# Crystals that contain zinc: band gaps

For 9 crystals that contain zinc, the table gives band gaps. The values come from r2SCAN-L calculations that I run in VASP. These values use structures that I first relax with r2SCAN+rVV10. Unlike the other columns, the mean atomic mass follows directly from the formula.

| crystal | structure | band gap (eV) | mean atomic mass (u) |
|---|---|---|---|
| Mg2ZnSn3O6 | Pm | 1.27 | 47.18 |
| ZnSi4PbN2 | P-6m2 | 0.00 | 51.62 |
| Ti4ZnPbN2 | P-6m2 | 0.00 | 61.51 |
| ZnGe4PbN2 | P-6m2 | 0.00 | 73.89 |
| ZnSn4PbN2 | P-6m2 | 0.00 | 96.93 |
| ZnH6C2 | P2_1/c | 4.41 | 10.61 |
| ZnPb2H6 | P2_1/c | 1.16 | 53.98 |
| Mg2ZnGe3O6 | Pm | 1.30 | 35.66 |
| ZnGe2H6 | P2_1/c | 2.67 | 24.08 |

Of the crystals in the table, 3 contain hydrogen. Their mean band gap is 2.75 eV, against 0.43 eV for the others. The band gap and the mean atomic mass mostly run against each other. A larger band gap usually comes with a lower mean atomic mass. Against this tendency, ZnPb2H6 has a larger band gap than ZnSi4PbN2 (1.16 eV against 0.00 eV) and yet a higher mean atomic mass (53.98 u against 51.62 u).